Net spin moment per atom, density of states near the Fermi level and degree of spin polarisation near the Fermi level of crystals that contain cobalt, calculated

The table gives net spin moment per atom, density of states near the Fermi level and degree of spin polarisation near the Fermi level of 13 crystals that contain cobalt. These are calculated values, obtained with PBE in the unnamed code. Before these calculations, the structures were relaxed with PBEsol. Unlike the other columns, mean atomic mass is not a calculated value. It is set by the formula.

```
crystal     structure  net moment per atom (μB)  DOS within 0.2 eV of the Fermi level (states/eV per atom)  mean atomic mass (u)  degree of spin polarisation (%)
Mn7Co            Cmmm                       1.2                                                      1.526                  55.4                               74
CoNi2Cu4Pt     P4/mmm                       0.3                                                      1.158                  78.2                               62
FeCo3Ni3Pt       Pmm2                       1.3                                                      0.992                  75.5                               66
FeCo3Ni3Pt      P-4m2                       1.2                                                      0.986                  75.5                               62
TaCo2Cu          P3m1                       0.7                                                      0.969                  90.6                               47
Fe4CoNi2Pt     P4/mmm                       1.7                                                      0.897                  74.3                               28
FeCoTe2          Imm2                       0.4                                                      0.875                  92.5                                7
Co2Pt2GePb      P-6m2                       0.5                                                      0.762                 131.3                               45
CoNi2PtMo4     P4/mmm                       0.2                                                      0.753                  94.4                               10
TiCo2Pt2Ge      P-6m2                       0.3                                                      0.752                 104.8                               14
CoW7             Cmmm                       0.2                                                      0.684                 168.2                               14
Co2Pt2SiGe      P-6m2                       0.3                                                      0.659                 101.5                               20
Co2SiGe        P2_1/m                       0.1                                                      0.572                  54.6                               13
```

The trend is positive. Crystals whose density of states near the Fermi level is higher usually show a larger net spin moment per atom. Compare CoNi2Cu4Pt and Fe4CoNi2Pt. Density of states near the Fermi level: 1.158 states/eV per atom and 0.897 states/eV per atom. Net spin moment per atom: 0.3 μB and 1.7 μB. So CoNi2Cu4Pt has the higher density of states near the Fermi level but the smaller net spin moment per atom. Fe4CoNi2Pt has the largest net spin moment per atom in the table, at 1.7 μB. Co2SiGe has the smallest, at 0.1 μB.